**Crystals of four elements: density, mean nearest-neighbour distance and minimum direct gap**

The table lists the density, mean nearest-neighbour distance and minimum direct gap of 10 crystals of four elements, calculated with SCAN+rVV10 in VASP 6.6.1. The values of mean atomic mass derive from the composition, not from the calculations.

| crystal | structure | mean atomic mass (u) | density (g/cm³) | mean nearest-neighbour distance (Å) | minimum direct gap (eV) |
|---|---|---|---|---|---|
| SrCaSn2O6 | P4/mmm | 46.11 | 5.831 | 2.18 | 2.4 |
| Al3CuP2Te2 | P-4m2 | 57.70 | 4.107 | 2.44 | 0.8 |
| CaSn2PbO6 | P4/mmm | 58.07 | 7.308 | 2.18 | 2.4 |
| Ba2YSbO6 | Fm-3m | 58.13 | 6.502 | 2.21 | 4.7 |
| Ba2LaSbO6 | Fm-3m | 63.13 | 6.522 | 2.23 | 4.9 |
| LaTaSn2O6 | Fm-3m | 65.33 | 6.891 | 2.22 | 1.5 |
| Ba2LuSbO6 | Fm-3m | 66.74 | 7.653 | 2.20 | 4.3 |
| YInSeS | R3m | 78.69 | 4.768 | 2.85 | 2.4 |
| TaPb2BiO6 | Pmm2 | 90.03 | 9.053 | 2.08 | 1.8 |
| HgPb5Se2S4 | P-6m2 | 126.90 | 6.620 | 2.82 | 1.3 |

In terms of minimum direct gap, Ba2LaSbO6 (4.9 eV) and Al3CuP2Te2 (0.8 eV) mark the two ends of the range. Within this set, the mean nearest-neighbour distance shows no consistent dependence on the minimum direct gap. Separating the table into the 3 crystals that contain barium and the rest gives mean values of minimum direct gap of 4.6 eV and 1.8 eV, respectively.